Results for crystals that contain hafnium: density and volume per atom

Below are calculated values for 16 crystals that contain hafnium. The table gives the density and volume per atom, computed with PBE in VASP 6.6.1. The mean atomic mass comes from the formula, not from the calculations.

| crystal | structure | mean atomic mass (u) | density (g/cm³) | volume per atom (Å³) |
|---|---|---|---|---|
| HfBr | Fd-3m | 129 | 8.78 | 24.43 |
| HfTa4F | I4/mmm | 154 | 12.28 | 20.76 |
| Hf2Ti | cubic Laves | 135 | 10.26 | 21.84 |
| BaHf3H2 | I4/mmm | 112 | 10.32 | 18.10 |
| HfBiBr3 | cubic perovskite | 125 | 6.98 | 29.86 |
| Hf4F3 | P-3m1 | 110 | 10.66 | 17.16 |
| HfB | rock salt | 95 | 11.11 | 14.15 |
| Hf2Br | P6/mmm | 146 | 10.11 | 23.91 |
| HfC | rock salt | 95 | 12.61 | 12.54 |
| HfSiO4 | P2/c | 45 | 7.68 | 9.75 |
| HfIr2 | P4/nmm | 188 | 17.96 | 17.35 |
| HfNbF3 | Amm2 | 66 | 7.41 | 14.71 |
| HfO2 | Pmn2_1 | 70 | 10.36 | 11.25 |
| HfB12 | I4/mmm | 24 | 5.26 | 7.48 |
| HfI | WC type | 153 | 10.43 | 24.32 |
| Hf3Br | P-6m2 | 154 | 11.75 | 21.74 |

Crystals with a higher mean atomic mass mostly have a larger volume per atom as well. HfIr2 and HfBiBr3 go against this. HfIr2 has a higher mean atomic mass (188 u against 125 u), yet its volume per atom is smaller (17.35 Å³ against 29.86 Å³). The volume per atom ranges from 7.48 Å³ for HfB12 to 29.86 Å³ for HfBiBr3.